Crystals of space group P-3m1 that contain sulfur: volume per atom and formation energy

We calculated the volume per atom and formation energy of 11 crystals of space group P-3m1 that contain sulfur. The method was LDA, and the program was VASP.

| crystal | volume per atom (Å³) | formation energy (eV/atom) |
|---|---|---|
| TiMoS4 | 17.34 | −1.19 |
| Ti3TaS8 | 17.48 | −1.40 |
| Si2SeS3 | 18.38 | −0.63 |
| W2TeS3 | 18.83 | −0.73 |
| ZrTiS4 | 19.21 | −1.54 |
| Ge3SeS2 | 19.43 | −0.30 |
| Sc2Ge2S5 | 19.51 | −1.25 |
| Cd3SeS2 | 20.04 | −0.55 |
| Sn3Se2S4 | 22.69 | −0.44 |
| Pb3SeS2 | 25.89 | −0.59 |
| SiSnS4 | 45.72 | 0.21 |

The volume per atom generally increases with the formation energy. This holds for most, though not necessarily all, of the crystals. TiMoS4 and ZrTiS4 run against this trend. TiMoS4 has the higher formation energy (−1.19 eV/atom against −1.54 eV/atom). Yet its volume per atom is smaller, at 17.34 Å³ against 19.21 Å³. Of all crystals listed, SiSnS4 has the highest formation energy (0.21 eV/atom). ZrTiS4 has the lowest formation energy (−1.54 eV/atom).